For 9 crystals of space group R-3m, the density and volume per atom were calculated with PBE+D3(BJ) using the unnamed plane-wave code, and the results are collected in the table below. The mean atomic mass is derived from the formula alone and is included for reference.

\begin{tabular}{lrrr}
\hline
crystal & density (g/cm³) & volume per atom (Å³) & mean atomic mass (u) \\
\hline
C & 2.25 & 8.8 & 12.01 \\
P & 3.48 & 14.8 & 30.97 \\
Ag2ClF & 6.45 & 17.4 & 67.55 \\
Li & 0.63 & 18.3 & 6.94 \\
Hg & 13.28 & 25.1 & 200.59 \\
Bi2Se3 & 7.71 & 28.2 & 130.97 \\
BiSb2 & 8.28 & 30.2 & 150.83 \\
RbAs2 & 4.25 & 30.7 & 78.44 \\
Te & 6.75 & 31.4 & 127.60 \\
\hline
\end{tabular}

The density ranges from 0.63 g/cm³ for Li to 13.28 g/cm³ for Hg. There is a broad tendency for a higher mean atomic mass to go with a higher density. RbAs2 and Ag2ClF go against this tendency. RbAs2 has the higher mean atomic mass (78.44 u against 67.55 u), yet its density is lower (4.25 g/cm³ against 6.45 g/cm³). The heavier atoms of RbAs2 are outweighed by the space they occupy: the volume per atom is 30.7 Å³ for RbAs2 and 17.4 Å³ for Ag2ClF. This is why RbAs2 is less dense than Ag2ClF.